**Calculated volume per atom and density, crystals that contain zinc**

We calculate volume per atom and density for 11 crystals that contain zinc with SevenNet-l3i5, running SevenNet 0.13.0, and list the results below. The mean atomic mass is not a calculated result. It follows directly from the formula.

| crystal | volume per atom (Å³) | mean atomic mass (u) | density (g/cm³) |
|---|---|---|---|
| ZnPbTeSe (R3m) | 29.78 | 119.79 | 6.679 |
| ZnCdSe2 (R3m) | 26.73 | 83.93 | 5.214 |
| ZnIn2S4 (spinel) | 22.19 | 60.47 | 4.526 |
| Zn3CdS4 (P-43m) | 21.62 | 54.60 | 4.194 |
| MgZnCu (Imma) | 15.42 | 51.08 | 5.501 |
| ZnCu2PbO4 (P-3m1) | 14.71 | 57.96 | 6.545 |
| ZnCu (CsCl type) | 12.96 | 64.46 | 8.257 |
| MgZn2O3 (Cmc2_1) | 12.36 | 33.84 | 4.547 |
| Zn2CuO3 (C2) | 12.20 | 40.38 | 5.498 |
| MgHf2ZnO6 (R3) | 11.84 | 54.27 | 7.613 |
| Mg2ZnSnO4 (Cmmm) | 11.73 | 37.09 | 5.250 |

The table shows the volume per atom mostly following the mean atomic mass: higher mean atomic mass, larger volume per atom. Not every pair follows the pattern. For ZnCu and Zn3CdS4, the mean atomic masses are 64.46 u and 54.60 u, so ZnCu has the higher mean atomic mass, yet the volumes per atom are 12.96 Å³ and 21.62 Å³, and the volume per atom of ZnCu is the smaller one. Mean volume per atom: 12.57 Å³ for the 5 crystals that contain oxygen, 21.45 Å³ for all others.